# Crystals that contain antimony compared by densities

Using VASP, the densities of 17 crystals that contain antimony were calculated with rev-vdW-DF2. The results are set out in the table below. The mean atomic mass needs no calculation of this kind, since it follows from the formula alone.

```
crystal         structure  mean atomic mass (u)  density (g/cm³)
B7SbN8               Cmm2                 19.34              3.5
Ga3InSbN3            P3m1                 60.97              6.3
GeSb2Te4               Cm                118.08              6.2
GeSnSb8Se14          P2/m                 94.63              5.9
SbAsS2I2           P2_1/m                 85.77              5.0
Ag2PbSbI             P3m1                134.32              7.4
Ge2SbAsTe5           P3m1                108.88              6.3
Ge2Sb2Te5            P3m1                114.09              6.3
Ga3B2SbN6            P3m1                 36.38              5.2
Bi4Sb2Te3Se4S2        P-1                122.82              6.9
Sb4Se3               R-3m                103.42              6.1
BiSb3Te4Se2           R3m                124.26              6.6
GaBiSb2Te6            R3m                128.78              6.8
BiSb3Te4Se2            Pm                124.26              6.6
BSbN2                Cmm2                 40.15              5.2
Cd2Sb2O5            P-3m1                 60.93              6.9
Ga2BSbN2             P3m1                 50.01              5.9
```

As a rule, though not always, the crystals whose density is higher are also those whose mean atomic mass is higher. The tendency has exceptions. One is Cd2Sb2O5, which has a higher density than GeSb2Te4 (6.9 g/cm³ against 6.2 g/cm³) but a mean atomic mass of 60.93 u, lower than the 118.08 u of GeSb2Te4. Why is GeSb2Te4 less dense than Cd2Sb2O5 when its atoms are heavier? Its atoms take up more room, 31.7 Å³ per atom compared with 14.7 Å³, and since density is mean atomic mass over volume per atom, that accounts for the difference. Looking down the column for density, we find the highest value for Ag2PbSbI (7.4 g/cm³) and the lowest for B7SbN8 (3.5 g/cm³). GaBiSb2Te6 and Cd2Sb2O5 have nearly the same density (6.8 g/cm³ and 6.9 g/cm³), but clearly different mean atomic mass (128.78 u and 60.93 u).